# Table of change in volume per atom and distance to the site's neighbours, point defects in crystals that contain bismuth

This table covers 10 point defects in crystals that contain bismuth. The columns give change in volume per atom and distance to the site's neighbours, calculated with PBE+D3(BJ) in Quantum ESPRESSO.

```
crystal,crystal structure,defect,change in volume (%),mean distance to neighbours (Å)
Bi2Se3,R-3m,8.33% Cl,1.1,3.11
Bi2TeI,R-3m,25% Br,0.4,2.96
BiTe,P-3m1,"Br-doped, cell of 36 atoms",0.3,3.13
Bi2Te2Se,R-3m,"14.3% Sb, −1% biaxial strain in the (0001) plane",0.0,3.11
PbBi2Sb2Te7,P3m1,"Ge-doped, cell of 36 atoms",-0.8,3.06
BiSbTe2Se,R3m,25% Ge,-1.7,2.98
BiSb3Te6,R3m,5.56% P,-2.1,2.66
BiSb5Te6,P3m1,20% Ge,-2.3,2.74
BiSb3Se6,R3m,16.7% P,-4.8,2.71
BiSbTe3,R-3m,16.7% P,-7.7,2.73
```

- The distance to the site's neighbours is largest for Br-doped BiTe (3.13 Å) and smallest for BiSb3Te6 with 5.56% P (2.66 Å).
- Sorted by change in volume per atom, the crystals show a mostly rising distance to the site's neighbours. A crystal with a larger change in volume per atom usually has a larger distance to the site's neighbours.
- Bi2TeI with 25% Br does not follow this. Its change in volume per atom is larger than that of Bi2Te2Se with 14.3% Sb, 0.4 % against 0.0 %. Yet its distance to the site's neighbours is smaller: 2.96 Å against 3.11 Å.